Listed here are 7 crystals that contain oxygen with their degree of spin polarisation near the Fermi level and density, as calculated with rev-vdW-DF2 in VASP 6.6.1.

\begin{tabular}{lrr}
\hline
crystal & degree of spin polarisation (\%) & density (g/cm³) \\
\hline
TiBiO3 (P4mm) & 31.27 & 7.834 \\
La2AlFeO6 (Pmmm) & 60.14 & 6.880 \\
Cr2GePbO6 (P4mm) & 100.00 & 6.377 \\
CdCuGe2O4 (P4mm) & 15.10 & 6.172 \\
Fe2Ge2O5 (P-3m1) & 36.05 & 5.140 \\
MgCu3O4 (Amm2) & 14.26 & 5.005 \\
FeCuSO (P4/nmm) & 9.47 & 4.990 \\
\hline
\end{tabular}

Of the crystals listed, TiBiO3 has the highest density, 7.834 g/cm³, and FeCuSO the lowest, 4.990 g/cm³. Where one crystal has a higher density than another, its degree of spin polarisation near the Fermi level is usually higher too. Compare TiBiO3 and Cr2GePbO6. Although the density of TiBiO3 (7.834 g/cm³) is higher than that of Cr2GePbO6 (6.377 g/cm³), the degree of spin polarisation near the Fermi level of TiBiO3 (31.27 %) is lower than that of Cr2GePbO6 (100.00 %).